### Computed net spin moment per atom and density of states near the Fermi level of films that contain manganese

LDA calculations in FLEUR gave the net spin moment per atom and density of states near the Fermi level listed here for 9 films that contain manganese. Before these calculations, the structures had been relaxed with PBE.

| crystal | crystal structure | film | net moment per atom (μB) | DOS within 0.2 eV of the Fermi level (states/eV per atom) |
|---|---|---|---|---|
| Mg2MnAu(0001) | – | 8 Å, Mn at the surface | 1.0 | 0.5 |
| MnBi(10-10) | NiAs type | 14.9 Å | 1.7 | 0.6 |
| MnAl2Ni(110) | P4/mmm | 9.9 Å | 0.6 | 0.6 |
| MnGaGe(001) | P4/nmm | 17.6 Å | 0.7 | 0.6 |
| MnO(110) | rock salt | 9.4 Å | 2.3 | 0.7 |
| MnGa(110) | P4/mmm | 9.6 Å | 1.3 | 0.8 |
| MnFeNi2(110) | P4/mmm | 7.4 Å | 1.9 | 1.1 |
| Mn2Fe3Co5(010) | – | 10 Å, Mn at the surface | 2.2 | 1.2 |
| Mn3Sn(0001) | P6_3/mmc | 4.3 Å | 2.4 | 1.6 |

On the whole, a higher density of states near the Fermi level went with a larger net spin moment per atom in this table. The comparison of MnAl2Ni(110) with Mg2MnAu(0001) ran the other way. With 0.6 states/eV per atom against 0.5 states/eV per atom, MnAl2Ni(110) had the higher density of states near the Fermi level, yet its net spin moment per atom of 0.6 μB was smaller than the 1.0 μB of Mg2MnAu(0001). In net spin moment per atom, the table spanned 0.6 μB (MnAl2Ni(110)) to 2.4 μB (Mn3Sn(0001)).